### Maximum atomic spin moments of crystals that contain aluminium

For 10 crystals that contain aluminium, the maximum atomic spin moments were computed at the PBEsol level with VASP 6.6.1. The results are collected in the table. The mean atomic mass is not a result of the calculations but follows directly from the formula.

| crystal | structure | mean atomic mass (u) | max. spin moment of an atom (μB) |
|---|---|---|---|
| PrAl3Cu | I4mm | 57.08 | 1.92 |
| AlCoAu | P3m1 | 94.30 | 0.92 |
| Mn3Al | P6_3/mmc | 47.95 | 1.03 |
| Al2FeRuO6 | C2/m | 30.69 | 2.03 |
| NbAlCo2 | P4/mmm | 59.44 | 0.68 |
| AlCoCuAg | I-4m2 | 64.33 | 0.94 |
| TiNbAl2Co8 | R3m | 55.52 | 0.99 |
| ScAlFe2O6 | R3 | 27.96 | 3.59 |
| Al2FeMo3 | P4mm | 66.28 | 0.90 |
| MnAl4NiRh2 | Cmmm | 53.42 | 1.18 |

Crystals with a higher mean atomic mass tend to have a smaller maximum atomic spin moment. This tendency is not followed by PrAl3Cu and Mn3Al. Although PrAl3Cu has the higher mean atomic mass (57.08 u against 47.95 u), its maximum atomic spin moment is larger (1.92 μB against 1.03 μB). The tendency is likewise not followed by AlCoAu and NbAlCo2. The higher mean atomic mass is found for AlCoAu (94.30 u, compared with 59.44 u for NbAlCo2), while the maximum atomic spin moment of AlCoAu, 0.92 μB, is larger than that of NbAlCo2, 0.68 μB. The mean maximum atomic spin moment amounts to 2.17 μB among the 3 crystals that contain iron and to 1.09 μB among the rest. The largest maximum atomic spin moment in the table is found for ScAlFe2O6 (3.59 μB), the smallest for NbAlCo2 (0.68 μB).